**Table of Poisson's ratio and volume per atom: crystals of four elements**

Calculated with MACE-MPA-0 in MACE 0.3.16, the Poisson's ratio and volume per atom of 8 crystals of four elements are listed here. The mean atomic masses are fixed by the formulas and were not calculated.

```
crystal	structure	Poisson's ratio	volume per atom (Å³)	mean atomic mass (u)
KTiPI	R3m	0.2900	27.51	61.21
Zn4TeSeS2	P-42m	0.3034	23.44	66.53
SiGeS3O	P1	0.2338	22.36	35.48
Cd2SeSO8	Amm2	0.3076	14.60	38.65
CaZrMoO6	P312	0.3051	14.10	35.92
AlFePdRh	Pmmm	0.3883	13.98	73.04
TiNbSiC	R3m	0.3179	13.70	45.22
Nb2MoCN2	I4/mmm	0.3639	11.23	53.63
```

AlFePdRh has the highest Poisson's ratio in the table, 0.3883. The lowest belongs to SiGeS3O, with 0.2338. A higher Poisson's ratio tends to go with a smaller volume per atom, with some exceptions. The tendency fails for KTiPI and SiGeS3O: Poisson's ratio 0.2900 against 0.2338, volume per atom 27.51 Å³ against 22.36 Å³. The crystal with the higher Poisson's ratio, KTiPI, has the larger volume per atom.